## Crystals that contain nitrogen: density and volume per atom

This table covers density and volume per atom for 15 crystals that contain nitrogen. The numbers come from calculations. They were run in SevenNet with SevenNet-0. The atomic mass values are not results of the calculations. They follow from the composition in the formula.

```
crystal,mean atomic mass (u),density (g/cm³),volume per atom (Å³)
ScN (zinc blende),29,3.334,14.683
Al3AsN2 (P3m1),31,3.764,13.519
Ca2IN (R-3m),55,3.934,23.325
Al5Ga3N8 (Pm),29,4.296,11.019
Zr3Si3N8 (R3),34,4.523,12.325
LaY4N5 (R-3m),56,6.029,15.550
GaInN2 (P6_3mc),53,6.744,13.085
HfGe5N8 (F-43m),47,7.125,10.883
TiNb3N4 (P-6m2),48,7.321,10.848
ZnCd2WN4 (Pc),66,7.428,14.812
TiMo3CN3 (P3m1),49,7.868,10.283
ZrTa2Nb2MoN6 (P-6),68,9.469,11.967
HfTiN2 (C2/m),64,9.861,10.708
HfNbCN (P4/mmm),74,10.613,11.634
ZrHf3Mo2N6 (R3),75,11.084,11.269
```

ZrHf3Mo2N6 has the highest density in the table, at 11.084 g/cm³. ScN has the lowest, at 3.334 g/cm³. Compare the density with the mean atomic mass. Crystals with a higher density mostly have a higher mean atomic mass too. This is a tendency, not a rule. Not every pair fits. HfGe5N8 has the higher density, 7.125 g/cm³ compared with 3.934 g/cm³ for Ca2IN. Its mean atomic mass, 47 u, is lower than the 55 u of Ca2IN. The atoms of Ca2IN are heavier than those of HfGe5N8. Still, Ca2IN is less dense. Its volume per atom is 23.325 Å³. For HfGe5N8 it is 10.883 Å³. Density is mean atomic mass divided by volume per atom. So this difference in volume explains the result. TiNb3N4 and LaY4N5 likewise go against the tendency. The density of TiNb3N4 is 7.321 g/cm³, and that of LaY4N5 is 6.029 g/cm³. The higher density belongs to TiNb3N4. Even so, TiNb3N4 has the lower mean atomic mass. Its value is 48 u, compared with 56 u for LaY4N5. Density depends on two things: mean atomic mass and volume per atom. LaY4N5 wins on mass, since its atoms are heavier. It loses on volume, at 15.550 Å³ against 10.848 Å³ for TiNb3N4. The volume wins, so LaY4N5 is less dense. Averages help here. The 4 crystals that contain hafnium reach a mean density of 9.671 g/cm³. The rest give a mean of 5.883 g/cm³.